Values of density, volume per atom and band gap were calculated for 11 crystals that contain sulfur using LDA in VASP 6.6.1 and are tabulated here. The mean atomic mass is not a calculated result but follows directly from the formula.

| crystal | structure | density (g/cm³) | volume per atom (Å³) | mean atomic mass (u) | band gap (eV) |
|---|---|---|---|---|---|
| Li2S | antifluorite | 1.772 | 14.3 | 15 | 3.1 |
| BeS | zinc blende | 2.468 | 13.8 | 21 | 2.8 |
| CaS | rock salt | 2.772 | 21.6 | 36 | 2.0 |
| GeS2 | fluorite | 4.091 | 18.5 | 46 | 0.0 |
| MnS | R-3m | 4.192 | 17.2 | 43 | 0.5 |
| MnS | CsCl type | 4.361 | 16.6 | 43 | 0.0 |
| SnS2 | CdI2 type | 4.664 | 21.7 | 61 | 1.2 |
| TiSeS | P3m1 | 4.713 | 18.7 | 53 | 0.0 |
| Zr3S2 | R32 | 5.858 | 19.1 | 68 | 0.0 |
| LaS | rock salt | 5.920 | 24.0 | 85 | 0.0 |
| ZrS | rock salt | 6.032 | 17.0 | 62 | 0.0 |

In general, a higher mean atomic mass goes with a larger volume per atom in this table. ZrS is an exception to this: its mean atomic mass is higher than that of CaS (62 u against 36 u), yet its volume per atom is smaller (17.0 Å³ against 21.6 Å³). With mean atomic mass values of 61 u and 62 u, SnS2 and ZrS are close in mean atomic mass. Their volume per atom values, 21.7 Å³ and 17.0 Å³, are not. Measured volumes are usually slightly larger than those from LDA. The calculated densities are therefore slightly too high.